Results for crystals of space group Pmn2_1: density and mean nearest-neighbour distance

The table below lists the density and mean nearest-neighbour distance of 15 crystals of space group Pmn2_1, which we calculate with LDA in GPAW 26.7.0. The mean atomic mass in the table is not a result of the calculations but follows from the formula.

| crystal | density (g/cm³) | mean atomic mass (u) | mean nearest-neighbour distance (Å) |
|---|---|---|---|
| ZnBeO2 | 5.0 | 27 | 1.704 |
| GaAlN2 | 4.8 | 31 | 1.895 |
| Si2GeC | 4.0 | 35 | 2.005 |
| CoNiSiGe | 7.6 | 55 | 2.263 |
| CoPdSiGe | 8.3 | 67 | 2.323 |
| CoPtSiGe | 10.9 | 89 | 2.329 |
| GaCuSe2 | 5.7 | 73 | 2.350 |
| NiIrSiGe | 10.8 | 88 | 2.364 |
| WMoS4 | 6.6 | 68 | 2.387 |
| GaAlAs2 | 4.6 | 62 | 2.436 |
| PtIrGe2 | 14.4 | 133 | 2.450 |
| Cd2SeS | 5.5 | 84 | 2.514 |
| Pd2GeSn | 9.9 | 101 | 2.542 |
| Pd2GePb | 11.6 | 123 | 2.559 |
| Ga2In4Sb3As3 | 5.8 | 99 | 2.579 |

The mean nearest-neighbour distance ranges from 1.704 Å for ZnBeO2 to 2.579 Å for Ga2In4Sb3As3. Crystals with a higher mean atomic mass tend to have a larger mean nearest-neighbour distance as well, though the relation is not strict. Compared with GaAlAs2, CoPtSiGe has a higher mean atomic mass, 89 u against 62 u, but a mean nearest-neighbour distance that is smaller, 2.329 Å against 2.436 Å. The series CoNiSiGe 2.263 Å, CoPdSiGe 2.323 Å, CoPtSiGe 2.329 Å differs only in one element, taken from successive rows of one group, and the mean nearest-neighbour distance rises throughout.